Below are 15 crystals that contain arsenic. Their volume per atom, density and band gap were computed at the SCAN level with GPAW.

| crystal | structure | volume per atom (Å³) | density (g/cm³) | band gap (eV) |
|---|---|---|---|---|
| Be2SiGeAs2P2 | P1 | 18.1 | 3.78 | 0.919 |
| K2Be2BiAs | P-6m2 | 25.9 | 4.06 | 0.489 |
| Li2Zn2AsP | P-4m2 | 16.2 | 4.29 | 1.256 |
| GaBAsP | Pmm2 | 16.8 | 4.60 | 0.400 |
| Ga2AsP | R3m | 21.6 | 4.71 | 1.350 |
| AlGa4As5 | I-4 | 22.8 | 4.95 | 1.129 |
| GaInAsP | Pmm2 | 24.1 | 5.00 | 0.633 |
| Ga3SbAsP | P3m1 | 23.8 | 5.07 | 0.000 |
| AlIn2SbAs2 | P3m1 | 28.2 | 5.18 | 0.000 |
| Ga2SbAs | R3m | 25.6 | 5.45 | 0.000 |
| GaInAs2 | R3m | 25.5 | 5.45 | 0.000 |
| Ga4AsN3 | P3m1 | 14.0 | 5.87 | 0.000 |
| GaAs | rock salt | 18.8 | 6.38 | 0.000 |
| HfIrAs | half-Heusler | 18.3 | 13.45 | 0.000 |
| WAs | I4_1md | 15.8 | 13.56 | 0.000 |

A tendency appears when we sort by the band gap. As the band gap becomes larger, the density mostly becomes lower. An example against the trend is Ga2AsP compared with Be2SiGeAs2P2. With 1.350 eV against 0.919 eV, Ga2AsP has the larger band gap. Its density, however, is higher: 4.71 g/cm³ against 3.78 g/cm³. Of all the crystals, WAs has the highest density, with 13.56 g/cm³. At the other end stands Be2SiGeAs2P2, with 3.78 g/cm³.